## Point defects in crystals that contain titanium, calculated density of states near the Fermi level and substitution energy

This table gives 13 point defects in crystals that contain titanium with their density of states near the Fermi level and substitution energy, calculated in CP2K 2026.2 with LDA.

\begin{tabular}{lrrrr}
\hline
crystal & crystal structure & defect & DOS within 0.4 eV of the Fermi level (states/eV per atom) & substitution energy (eV) \\
\hline
TiMoSe2S2 & P3m1 & P-doped, cell of 24 atoms & 0.30 & 2.27 \\
TiCoNiSi6 & I4mm & Cu-doped, cell of 36 atoms & 0.30 & 1.49 \\
Ti2Se3S & P3m1 & I-doped, cell of 24 atoms & 0.33 & -0.04 \\
Ti2TeSe3 & P3m1 & As-doped, cell of 24 atoms & 0.64 & 1.46 \\
TiMo3Te5Se3 & P3m1 & As-doped, cell of 36 atoms & 0.35 & 1.17 \\
Ti2Pb2P3F3 & Pmmm & C-doped, cell of 30 atoms & 0.41 & 2.31 \\
ZrTiN2 & R-3m & O-doped, cell of 32 atoms & 0.36 & -1.50 \\
TiMoTe2Se2 & P3m1 & As-doped, cell of 24 atoms & 0.40 & 1.53 \\
TiMoSeS3 & P3m1 & As-doped, cell of 24 atoms & 0.36 & 2.30 \\
TiMoS4 & P-6m2 & P-doped, cell of 24 atoms & 0.36 & 1.80 \\
Ti2O & CdI2 type & S-doped, cell of 27 atoms & 0.48 & 4.07 \\
TiCrC2 & R-3m & Mo-doped, cell of 28 atoms & 0.50 & -0.04 \\
TiSnSe4 & P2/m & Sb-doped, cell of 24 atoms & 0.35 & 0.25 \\
\hline
\end{tabular}

Substitution energy spans from -1.50 eV for O-doped ZrTiN2 to 4.07 eV for S-doped Ti2O. Sorting by density of states near the Fermi level gives no clear trend in substitution energy.